# Films that contain silicon: band gap, ionisation energy and electron affinity

The table below gives band gap, ionisation energy and electron affinity for 8 films that contain silicon, calculated with PBE0@PBE using GPAW. The crystal structures were relaxed beforehand with a different method, LDA.

| crystal | crystal structure | film | band gap (eV) | ionisation energy (eV) | electron affinity (eV) |
|---|---|---|---|---|---|
| SiC(110) | zinc blende | 6.1 Å, H-capped | 4.11 | 6.166 | 2.059 |
| SiO2(110) | – | 12 Å, O at the surface | 6.59 | 9.591 | 2.998 |
| Si4SO7(110) | – | 12 Å, S at the surface | 5.20 | 8.325 | 3.123 |
| Si4SeO7(110) | – | 12 Å, Se at the surface | 4.52 | 7.764 | 3.243 |
| SiS2(110) | I-42d | 9.5 Å | 4.16 | 7.765 | 3.610 |
| Si2GeN4(010) | P2_1/m | 7.4 Å | 3.09 | 7.034 | 3.947 |
| SiGeO4(100) | Pmn2_1 | 5.5 Å | 5.74 | 9.797 | 4.062 |
| SnSiO4(010) | Cmmm | 6.4 Å | 4.31 | 9.222 | 4.916 |

The band gap ranges from 3.09 eV for Si2GeN4(010) to 6.59 eV for SiO2(110). As a rule, the band gap is larger where the ionisation energy is higher. This is a tendency, not a strict law. SiS2(110) and Si4SeO7(110) are an example where the tendency fails: the ionisation energy of SiS2(110) is higher (7.765 eV against 7.764 eV), and still its band gap, 4.16 eV, is smaller than the 4.52 eV found for Si4SeO7(110). If you separate the 5 crystals that contain oxygen from the others, their mean band gap is 5.27 eV, against 3.79 eV for the remainder.